Worked example with crystals of four elements: Poisson's ratio and elastic constant C33

Here we look at 13 crystals of four elements. For each one, the table gives the Poisson's ratio and elastic constant C33 as calculated with PET-OMAD-S using UPET.

```
crystal               Poisson's ratio  C33 (GPa)
AlGaB2N4 (R3m)                  0.271      657.3
Ti2TaNbN4 (R3m)                 0.284      409.8
Ti2MoCN2 (P3m1)                 0.277      409.8
HfTaVN3 (P3m1)                  0.310      389.3
ZrHf2Nb2N5 (R3m)                0.274      388.6
Ti2Al2RhRu3 (P4/mmm)            0.283      344.0
Ba2CaWO6 (I4/m)                 0.307      227.4
In4AsPN2 (P-42m)                0.308      118.5
Zn3Hg3Se5S (P3m1)               0.348      109.3
SrHfC3N6 (R3)                   0.274       92.5
AlIn2Sb2N (I-4m2)               0.337       82.6
NaAgHgTe2 (P-4m2)               0.351       54.7
KLiCdTe2 (I-4m2)                0.327       34.5
```

A quick scan shows that the elastic constant C33 ranges from 34.5 GPa for KLiCdTe2 up to 657.3 GPa for AlGaB2N4. One trend stands out: when the Poisson's ratio is higher, the elastic constant C33 is in most cases lower.

Looking closely, HfTaVN3 and SrHfC3N6 do not fit the pattern. The Poisson's ratio is 0.310 for HfTaVN3 and 0.274 for SrHfC3N6, while the elastic constant C33 is 389.3 GPa for HfTaVN3 and 92.5 GPa for SrHfC3N6, so the elastic constant C33 of HfTaVN3 is higher. Splitting the table into two groups helps. Those that contain titanium, 3 crystals in all, average 387.9 GPa in elastic constant C33, compared with 215.5 GPa for the rest.